We calculated the degree of spin polarisation near the Fermi level, maximum atomic spin moment and density of states near the Fermi level of 10 crystals of three elements. The method was r2SCAN, and the program was VASP. Structural relaxation was done separately, using PBE. The mean atomic mass is not a calculated result. It follows directly from the chemical formula.

```
crystal                degree of spin polarisation (%)  mean atomic mass (u)  max. spin moment of an atom (μB)  DOS within 0.2 eV of the Fermi level (states/eV per atom)
MnPtSb (half-Heusler)                               42                 123.9                             4.132                                                      0.306
FePtB2 (Amm2)                                       26                  68.1                             1.854                                                      0.310
Mn3CdTe4 (P-3m1)                                    21                  98.5                             4.344                                                      0.390
GaFe3Bi (R-3m)                                      25                  89.2                             2.576                                                      0.513
Mn2Fe2N (Cmmm)                                      23                  47.1                             2.762                                                      0.557
MnSnBi (Fmmm)                                       31                 127.5                             3.696                                                      0.573
Zr2CrB2 (P4/mbm)                                    66                  51.2                             2.095                                                      0.629
Fe3Ni3Pt2 (P-4m2)                                   60                  91.7                             3.216                                                      0.700
Cr2MoPb6 (C222)                                     24                 160.3                             4.104                                                      0.736
Mn2PdPt (P4mm)                                       1                 102.8                             3.659                                                      0.826
```

Of all crystals listed, Mn3CdTe4 has the largest maximum atomic spin moment (4.344 μB). FePtB2 has the smallest maximum atomic spin moment (1.854 μB). The mean atomic mass generally increases with the maximum atomic spin moment. This holds for most, though not necessarily all, of the crystals.

Compare Mn3CdTe4 with MnSnBi. The maximum atomic spin moment is 4.344 μB for Mn3CdTe4 and 3.696 μB for MnSnBi. The mean atomic mass, however, is 98.5 u for Mn3CdTe4 and 127.5 u for MnSnBi, so that of Mn3CdTe4 is lower. 4 crystals in the table contain iron. Their mean maximum atomic spin moment is 2.602 μB. The remaining crystals average 3.672 μB.